The Poisson's ratio and transverse speed of sound shown for these 11 crystals of space group Cmmm come from PBEsol calculations run in VASP.

| crystal | Poisson's ratio | transverse speed of sound (km/s) |
|---|---|---|
| NbW | 0.343 | 2.5 |
| NbAl | 0.292 | 3.5 |
| MgNiF4 | 0.319 | 3.4 |
| NbBiO4 | 0.334 | 2.9 |
| NbAsO4 | 0.292 | 3.8 |
| ScHfCo4Si4 | 0.265 | 3.8 |
| Cs2Pb2I3Br3 | 0.325 | 1.2 |
| Sc4AlInN6 | 0.216 | 5.4 |
| SrLaCu4Si4 | 0.243 | 3.4 |
| IrRuO4 | 0.344 | 3.3 |
| ScHfNi4Si4 | 0.311 | 3.3 |

In most cases, a crystal with a higher transverse speed of sound has a lower Poisson's ratio. IrRuO4 runs against this: its transverse speed of sound is higher than that of Cs2Pb2I3Br3 (3.3 km/s against 1.2 km/s), yet its Poisson's ratio is higher (0.344 against 0.325). IrRuO4 has the highest Poisson's ratio in the table (0.344). The lowest belongs to Sc4AlInN6 (0.216). Crystals that contain scandium, 3 in number, average 0.264 in Poisson's ratio. The remaining ones average 0.311.